Table of volume per atom and formation energy for crystals that contain indium

The table lists the volume per atom and formation energy of 17 crystals that contain indium, calculated with PET-OMat-S in UPET. The mean atomic mass follows directly from each formula and is not a calculated quantity.

```
crystal              mean atomic mass (u)  volume per atom (Å³)  formation energy (eV/atom)
In3AgAs2Te2 (P-4m2)                 107.2                  32.2                      -0.259
In5Sb2As2P (R3m)                     99.8                  31.7                      -0.151
In4SbAs2P (R3m)                      95.2                  30.5                      -0.174
In2Se2S (Imm2)                       83.9                  30.2                      -0.528
MnInNiPd (F-43m)                     83.7                  15.3                      -0.217
In4As2PN (Cm)                        81.8                  24.9                      -0.055
In3AsP2 (P3m1)                       80.2                  27.5                      -0.226
Al2In3Sb3N2 (Imm2)                   79.2                  24.2                       0.075
Al2In4As5P (P1)                      76.6                  26.8                      -0.317
InNi2Cu (I4/mmm)                     73.9                  13.3                      -0.077
MnInNiCu (P4/nmm)                    73.0                  14.3                      -0.023
Ga5InSb2AsP3 (Pm)                    72.9                  25.1                      -0.252
InCuSeS (Cc)                         72.3                  23.5                      -0.464
Al2GaIn5S8 (C2)                      59.6                  24.8                      -0.632
AlGa2In3N6 (P3m1)                    49.6                  13.7                      -0.310
AlGaIn2N4 (Ama2)                     47.8                  13.5                      -0.422
Al2GaIn3N6 (C2/m)                    46.0                  10.9                      -0.187
```

Where the mean atomic mass is higher, the volume per atom is mostly larger too. An exception is MnInNiPd. With a higher mean atomic mass than Ga5InSb2AsP3 (83.7 u and 72.9 u), it has the smaller volume per atom (15.3 Å³ and 25.1 Å³).

Crystals that contain arsenic, 7 in number, show a mean volume per atom of 28.4 Å³, while the others show 18.4 Å³. MnInNiCu and Ga5InSb2AsP3 have nearly the same mean atomic mass, 73.0 u and 72.9 u, but clearly different volumes per atom, 14.3 Å³ and 25.1 Å³. Whether each of these crystals can be synthesised is not established by such calculations. Some of them exist only on paper.